### Calculated values of Young's modulus and elastic constant C44: elemental crystals

For each of the 17 elemental crystals below, the Young's modulus and elastic constant C44 were calculated with MEAM, using LAMMPS.

```
crystal        Young's modulus (GPa)  C44 (GPa)
Mg (bcc)                       48.06       35.2
Fe (bcc)                      221.86      121.5
Mg (hcp)                       48.46       17.1
Si (diamond)                  159.90       79.2
V (bcc)                       141.26       50.1
Ir (fcc)                      561.71      269.8
Cr (bcc)                      306.57      131.3
Pd (Fd-3m)                    215.81       92.1
Li (R-3m)                      14.32        4.2
Co (bcc)                      209.56      140.7
Pd (P6_3/mmc)                 142.59       41.6
Y (hcp)                        59.16       21.7
Co (Fd-3m)                    227.70       98.9
Zr (P6/mmm)                    72.14       11.9
Li (fcc)                       14.75        9.8
Si (P6_3/mmc)                 202.56       58.4
C (P6_3/mmc)                  732.08      220.3
```

On the whole, the Young's modulus tends to be higher where the elastic constant C44 is higher. Mg (bcc) and Zr run against this trend. The elastic constant C44 of Mg (bcc) is higher (35.2 GPa versus 11.9 GPa), while its Young's modulus is lower (48.06 GPa versus 72.14 GPa). Of the crystals listed, Ir has the highest elastic constant C44 (269.8 GPa) and Li (R-3m) the lowest (4.2 GPa).